Table of density and longitudinal speed of sound for crystals that contain phosphorus

Calculations with r2SCAN in VASP 6.6.1 give the density and longitudinal speed of sound of 14 crystals that contain phosphorus. The table collects the results.

```
crystal       structure  density (g/cm³)  longitudinal speed of sound (km/s)
In4BiSbP2          Pmm2             5.72                               3.817
Th2AsP           P4/mmm            10.09                               3.930
ThP           CsCl type             9.70                               4.094
K5Sr2P3          I4/mmm             2.29                               4.178
In4As3P            Amm2             5.34                               4.342
In2AsP             Pmm2             5.14                               4.520
AlGaSbP              Pm             4.21                               5.310
Al4Cu2AsPSe4       C222             4.21                               5.426
AlInP2            P-4m2             3.69                               6.069
Y3ScP4            Pm-3m             4.11                               6.578
Mg2SiGeP4           I-4             2.65                               6.862
Al2AsP              R3m             3.07                               6.943
B2AsP             P-4m2             4.19                               9.293
B4AsP3            P-43m             3.61                              10.286
```

The longitudinal speed of sound spans a range from 3.817 km/s for In4BiSbP2 to 10.286 km/s for B4AsP3. Crystals with a higher density tend to have a lower longitudinal speed of sound. The rule is not strict.

Compare B2AsP and K5Sr2P3. The density of B2AsP is higher, at 4.19 g/cm³ against 2.29 g/cm³. Yet its longitudinal speed of sound is higher: 9.293 km/s against 4.178 km/s. Take AlGaSbP, with a density of 4.21 g/cm³, and B2AsP, with 4.19 g/cm³. The two are close. The longitudinal speed of sound, at 5.310 km/s and 9.293 km/s, is not.